Calculated electron affinity, ionisation energy and band gap of films with (001) faces

All values below come from PBE calculations in GPAW and give the electron affinity, ionisation energy and band gap of 8 films with (001) faces. The crystal structures come from an earlier relaxation with PBEsol.

```
crystal,crystal structure,film,electron affinity (eV),ionisation energy (eV),band gap (eV)
ZrO2(001),I4_1/amd,13.3 Å,2.8,5.91,3.2
SnF2(001),P4_12_12,6.1 Å,2.5,5.32,2.9
RbAuTe(001),Pmma,7.2 Å,1.7,3.63,1.9
SnO2(001),rutile,4.8 Å,5.7,6.20,0.5
Si3Ge(001),P2/m,"6.7 Å, H-capped",3.4,4.52,1.1
LiInO2(001),I4_1/amd,4.6 Å,4.5,5.28,0.8
KCl(001),rock salt,15.6 Å,1.2,6.16,5.0
TiO2(001),I4_1/amd,11.9 Å,4.7,6.16,1.4
```

The band gap is largest for KCl(001), at 5.0 eV, and smallest for SnO2(001), at 0.5 eV. Sorting by band gap roughly reverses the order by electron affinity: the larger the band gap, the smaller the electron affinity, on the whole. Exceptions exist, among them ZrO2(001) and RbAuTe(001). The band gap of ZrO2(001) is larger (3.2 eV versus 1.9 eV), while its electron affinity is larger (2.8 eV versus 1.7 eV).